Using VASP with PBE+D3(BJ), we computed the layer spacing, interlayer binding energy and mean nearest-neighbour distance of 13 sheets that contain indium. The table summarizes the results.

```
crystal                             form  layer spacing (Å)  binding energy of the two layers (J/m²)  mean nearest-neighbour distance (Å)
InSbTe3          turned 180°, Te over Sb              10.01                                   0.3992                                2.977
InBiTe2Se           parallel, Te over In               9.91                                   0.3966                                2.959
In2Te3              parallel, Te over In               9.74                                   0.3567                                2.936
InSbTeSe2  parallel, Te over a deeper Se               9.52                                   0.3968                                2.851
ScInTe2S          turned 180°, S over In               9.61                                   0.3518                                2.756
YInCl2           turned 180°, Cl over Cl               9.55                                   0.1877                                2.748
GaInTe2          turned 180°, Te over In               8.61                                   0.3008                                2.697
In2SeS               parallel, Se over S               8.95                                   0.1816                                2.598
GaIn2Se4         turned 180°, Se over In              13.20                                   0.3042                                2.582
InS            parallel, S over a hollow               8.07                                   0.2861                                2.534
GaInS2            turned 180°, S over Ga               7.95                                   0.2828                                2.443
ZnIn2S4           turned 180°, S over Zn              12.34                                   0.4932                                2.438
GaInO2             turned 180°, O over O               7.36                                   0.2102                                2.043
```

Broadly, a higher interlayer binding energy goes with a larger layer spacing in this set. Despite an interlayer binding energy of 0.3968 J/m², higher than the 0.3042 J/m² of GaIn2Se4, InSbTeSe2 has a layer spacing of 9.52 Å, which is smaller than the 13.20 Å of GaIn2Se4. For the 6 crystals that contain tellurium, the mean interlayer binding energy is 0.3670 J/m², compared with 0.2780 J/m² for all other entries.